# Calculated band gaps for crystals that contain zinc

I ran AM05 calculations in SIESTA for 8 crystals that contain zinc, and the table gives their band gaps. The mean atomic mass column is derived from the formulas, not from the calculations.

```
crystal      structure  mean atomic mass (u)  band gap (eV)
Mg2ZnCdO4       P4/mmm                 36.30           0.23
SrZn2N2          P-3m1                 49.28           0.64
Zn3CdS4          P-43m                 54.60           1.95
Cu2ZnSnS4        P-42m                 54.93           0.00
Cu2ZnSnS4        P-42c                 54.93           0.25
Ti3TaZn2Si2       Fmm2                 63.94           0.00
ZnHg4Se3S2        Imm2                116.88           0.00
ZnPbTe2           R-3m                131.94           0.00
```

Crystals with a higher mean atomic mass mostly have a smaller band gap. An exception to this is Zn3CdS4. Its mean atomic mass (54.60 u) is higher than that of Mg2ZnCdO4 (36.30 u), yet its band gap (1.95 eV) is larger than the 0.23 eV of Mg2ZnCdO4.

I expect the band gaps from AM05 to be smaller than measured ones, as is usual for this method. Whether each of these crystals can actually be made is not something these calculations show, and some exist only on paper.